# Band gap and effective hole mass of crystals of three elements

For 6 crystals of three elements I calculated the band gap and effective hole mass with PBEsol+D3, using GPAW 26.7.0. The results are in the table. Before these runs, the structures had already been relaxed with HSE06. The mean atomic mass did not need a calculation and simply followed from the chemical formula.

| crystal | structure | band gap (eV) | mean atomic mass (u) | hole mass (mₑ) |
|---|---|---|---|---|
| GaCuS2 | I-42d | 0.732 | 49 | 0.36 |
| Al5Sb3Te3 | Pmm2 | 0.756 | 80 | 0.65 |
| AlCuTe2 | I-42d | 1.021 | 86 | 0.25 |
| Al3InP4 | Amm2 | 1.273 | 40 | 0.29 |
| Al3GaP4 | Amm2 | 1.455 | 34 | 0.30 |
| BaLi2O2 | I4_1/amd | 2.746 | 37 | 1.09 |

Of all the crystals in the table, BaLi2O2 came out with the largest band gap, 2.746 eV, while GaCuS2 came out with the smallest band gap, 0.732 eV. The mean atomic mass and the band gap tended to move in opposite directions: where the mean atomic mass was higher, the band gap was mostly smaller. One exception was AlCuTe2: its mean atomic mass was higher than that of GaCuS2 (86 u against 49 u), yet its band gap was larger (1.021 eV against 0.732 eV).